## Band gap, electron affinity and ionisation energy across films with (010) faces

The table below lists the band gap, electron affinity and ionisation energy of 11 films with (010) faces, calculated with PBE in GPAW. All calculations start from structures previously relaxed with LDA.

| crystal | crystal structure | film | band gap (eV) | electron affinity (eV) | ionisation energy (eV) |
|---|---|---|---|---|---|
| HfSiO4(010) | Cmmm | 12.9 Å | 1.686 | 5.49 | 7.2 |
| Ta2O5(010) | Cmmm | 12.9 Å | 0.983 | 4.57 | 5.5 |
| ZnCdSb3I(010) | Cc | 10.0 Å | 0.365 | 4.21 | 4.6 |
| GaIn2AsP2(010) | Imm2 | 12.2 Å | 1.050 | 3.90 | 5.0 |
| GaAl3As4(010) | Cm | 9.9 Å | 1.470 | 3.89 | 5.4 |
| Ge2Sb2Se5(010) | Cm | 11.2 Å | 0.515 | 3.78 | 4.3 |
| Al2Ga3P5(010) | Cm | 3.8 Å | 2.001 | 3.76 | 5.8 |
| ZrHfO4(010) | Pc | 15.0 Å | 3.538 | 3.58 | 7.1 |
| Mg2CdHg2Te3S2(010) | Cm | 4.4 Å | 2.276 | 3.36 | 5.6 |
| ZnCd2Te2Se(010) | Imm2 | 4.3 Å | 1.744 | 3.33 | 5.1 |
| Si2N2O(010) | Cmc2_1 | 11.0 Å | 3.272 | 3.03 | 6.3 |

The largest electron affinity in the table, 5.49 eV, is found for HfSiO4(010). At the other end, Si2N2O(010) has the smallest electron affinity, 3.03 eV. There is a general trend for the band gap to fall as the electron affinity rises, although it does not hold for every crystal. HfSiO4(010) goes against the trend when set beside Ge2Sb2Se5(010). Its electron affinity is larger, 5.49 eV against 3.78 eV, while its band gap is larger, 1.686 eV against 0.515 eV. With almost equal electron affinity, 3.78 eV for Ge2Sb2Se5(010) and 3.76 eV for Al2Ga3P5(010), the two crystals still differ clearly in band gap: 0.515 eV and 2.001 eV.